This screening covers 11 films that contain lead. For each crystal, the mean nearest-neighbour distance and surface energy were computed at the PBE level using Quantum ESPRESSO.

```
crystal            crystal structure    film  mean nearest-neighbour distance (Å)  surface energy (J/m²)
Sn2Pb3S5(010)                   C2/m   4.2 Å                                 2.67                  0.139
SnPb4Te4Se(11-20)                R3m   4.6 Å                                 2.98                  0.161
Cd4PbSe5(100)                   Imm2   4.4 Å                                 2.63                  0.193
PdSn2Pb2(100)                   P2/c  12.0 Å                                 2.85                  0.262
PbSO3(010)                    P2_1/m  10.8 Å                                 1.74                  0.262
Pb5SeS4(100)                    C2/m  18.5 Å                                 2.85                  0.353
SiGePb4(101)                  P4/mmm  12.4 Å                                 3.04                  0.361
HfPbS3(010)                     Pnma   5.7 Å                                 2.47                  0.494
Pb3SeS2(100)                    Imm2   6.5 Å                                 2.96                  0.494
CdRh2Pb3(110)                   Fmm2   5.0 Å                                 2.70                  0.682
Si6SnPb(11-20)                   R3m  12.3 Å                                 2.45                  0.758
```

No clear trend links the mean nearest-neighbour distance to the surface energy here. Of all crystals listed, SiGePb4(101) has the largest mean nearest-neighbour distance (3.04 Å). PbSO3(010) has the smallest mean nearest-neighbour distance (1.74 Å). In mean nearest-neighbour distance, Sn2Pb3S5(010) and CdRh2Pb3(110) are almost the same, with 2.67 Å and 2.70 Å. In surface energy, they differ markedly, with 0.139 J/m² and 0.682 J/m².